This table contains calculated formation energy and mean nearest-neighbour distance for 8 crystals of space group Pmm2. Method: PBEsol. Code: CP2K.

```
crystal	formation energy (eV/atom)	mean nearest-neighbour distance (Å)
SiGeSn2	0.13	2.582
In4SbAsP2	-0.16	2.624
TiWSiGe	-0.26	2.617
HfTiSiGe	-0.53	2.675
Al4Ni2IrRu	-0.71	2.509
CaPbPBr	-0.74	2.749
SrPbPBr	-0.74	2.834
BaPbPBr	-0.75	2.918
```

The table shows a broad inverse relation between formation energy and mean nearest-neighbour distance: a higher formation energy usually accompanies a smaller mean nearest-neighbour distance. An exception is In4SbAsP2: its formation energy is higher than that of Al4Ni2IrRu (-0.16 eV/atom against -0.71 eV/atom), yet its mean nearest-neighbour distance is larger (2.624 Å against 2.509 Å). No crystal in the table exceeds BaPbPBr in mean nearest-neighbour distance (2.918 Å), and none falls below Al4Ni2IrRu (2.509 Å). Whether each of these crystals can actually be made is not determined by such calculations, and some are known only on paper.